The band gap and density below were calculated for 18 crystals of space group Pna2_1 with r2SCAN, using VASP 6.6.1.

<table>
<tr><th>crystal</th><th>band gap (eV)</th><th>density (g/cm³)</th></tr>
<tr><td>WMoC</td><td>0.000</td><td>12.95</td></tr>
<tr><td>VWC</td><td>0.000</td><td>11.70</td></tr>
<tr><td>TiWC</td><td>0.000</td><td>10.77</td></tr>
<tr><td>ScInO3</td><td>3.281</td><td>5.80</td></tr>
<tr><td>CdSb2</td><td>0.888</td><td>5.47</td></tr>
<tr><td>CdAs2</td><td>1.198</td><td>5.28</td></tr>
<tr><td>ScInN2</td><td>2.390</td><td>5.19</td></tr>
<tr><td>ZnSiN2</td><td>3.900</td><td>4.90</td></tr>
<tr><td>MgGeSb2</td><td>0.636</td><td>4.48</td></tr>
<tr><td>MgZnO2</td><td>2.714</td><td>4.27</td></tr>
<tr><td>LiGaSe2</td><td>2.732</td><td>4.16</td></tr>
<tr><td>MgGeAs2</td><td>1.274</td><td>4.14</td></tr>
<tr><td>CdP2</td><td>1.635</td><td>4.13</td></tr>
<tr><td>Al2O3</td><td>6.009</td><td>3.78</td></tr>
<tr><td>BeSiN2</td><td>5.811</td><td>3.24</td></tr>
<tr><td>MgGeP2</td><td>1.699</td><td>2.99</td></tr>
<tr><td>LiAlO2</td><td>5.902</td><td>2.73</td></tr>
<tr><td>MgCl2</td><td>5.966</td><td>1.87</td></tr>
</table>

By and large, the crystals with the higher density are those with the smaller band gap. Against this tendency, the density of ScInO3 exceeds that of MgGeAs2 (5.80 g/cm³ against 4.14 g/cm³), while its band gap is larger: 3.281 eV against 1.274 eV.